**Crystals with the wurtzite structure compared by band gap, lattice parameter a and refractive index**

The table lists the band gap, lattice parameter a and refractive index of 6 crystals with the wurtzite structure, calculated with r2SCAN+D3(BJ)-ATM in the unnamed code.

| crystal | band gap (eV) | a (Å) | long-wavelength refractive index |
|---|---|---|---|
| GaN | 2.39 | 3.1765 | 2.323 |
| ZnS | 2.83 | 3.7913 | 2.320 |
| GaP | 1.77 | 3.8284 | 3.024 |
| MgS | 4.21 | 4.0127 | 1.940 |
| CdS | 1.66 | 4.1472 | 2.323 |
| MgTe | 3.23 | 4.5538 | 2.227 |

The band gap is largest for MgS (4.21 eV) and smallest for CdS (1.66 eV). With some exceptions, the crystals with larger band gaps are those with lower refractive indices. The tendency does not hold for GaP and CdS. The band gap of GaP, 1.77 eV, is larger than that of CdS, 1.66 eV, but its refractive index, 3.024, is higher than the 2.323 of CdS.